**Density, volume per atom and minimum direct gap for crystals that contain nitrogen**

Each of the 14 crystals that contain nitrogen below appears with its density, volume per atom and minimum direct gap, computed with AM05 in Quantum ESPRESSO.

\begin{tabular}{lrrrr}
\hline
crystal & structure & density (g/cm³) & volume per atom (Å³) & minimum direct gap (eV) \\
\hline
LiN3 & R-3m & 1.785 & 11.4 & 4.246 \\
CaCN2 & R-3m & 2.290 & 14.5 & 4.342 \\
ScAl3N4 & P-43m & 3.307 & 11.4 & 3.639 \\
B3PN2 & I-4m2 & 3.336 & 7.6 & 1.433 \\
Si3N4 & I-43d & 3.445 & 9.7 & 4.115 \\
BN & wurtzite & 3.509 & 5.9 & 8.250 \\
Si3N4 & Fd-3m & 3.999 & 8.3 & 3.284 \\
YAlN2 & P3m1 & 4.218 & 14.2 & 2.361 \\
GaAlN2 & R3m & 4.724 & 11.0 & 2.628 \\
ZnSiN2 & P3m1 & 4.823 & 10.5 & 0.731 \\
Sc2GaN3 & P-3m1 & 5.275 & 10.6 & 1.948 \\
YGaN2 & P3m1 & 5.280 & 14.7 & 1.125 \\
GaInN2 & P3m1 & 6.560 & 13.5 & 0.345 \\
GaN & rock salt & 7.398 & 9.4 & 2.764 \\
\hline
\end{tabular}

There is a tendency for the density to be lower where the minimum direct gap is larger. One case against the tendency: GaN, with a larger minimum direct gap than B3PN2 (2.764 eV against 1.433 eV), has a density of 7.398 g/cm³, which is higher than the 3.336 g/cm³ of B3PN2. A further exception is found for BN and ScAl3N4: BN has the larger minimum direct gap (8.250 eV against 3.639 eV), yet its density is higher, at 3.509 g/cm³ compared with 3.307 g/cm³ for ScAl3N4. Among these crystals, the highest density belongs to GaN, at 7.398 g/cm³, and the lowest to LiN3, at 1.785 g/cm³.